## Calculated mean nearest-neighbour distance, formation energy and density of crystals of space group Cm

For 8 crystals of space group Cm, mean nearest-neighbour distance, formation energy and density were calculated with PBEsol using VASP. The results are given below.

| crystal | mean nearest-neighbour distance (Å) | formation energy (eV/atom) | density (g/cm³) |
|---|---|---|---|
| Ga4As3F3 | 2.1243 | -1.15 | 5.01 |
| In2Cd3SnO8 | 2.1084 | -1.36 | 6.76 |
| Mg3MnZnCdO6 | 1.9918 | -1.97 | 4.37 |
| Si2Sn3 | 2.5258 | 0.10 | 4.85 |
| Ni8Si7Ge | 2.2722 | -0.56 | 6.40 |
| Ni3RhRu | 2.5022 | 0.05 | 10.86 |
| In2Sb2Te5Se | 2.9056 | -0.20 | 6.64 |
| NiPdPt2Ir4Si8 | 2.3889 | -0.74 | 11.37 |

The data show a tendency for mean nearest-neighbour distance to increase with formation energy: entries with a higher formation energy mostly have a larger mean nearest-neighbour distance. Si2Sn3 and In2Sb2Te5Se do not follow this tendency. Si2Sn3 has the higher formation energy (0.10 eV/atom against -0.20 eV/atom), but its mean nearest-neighbour distance is smaller (2.5258 Å against 2.9056 Å).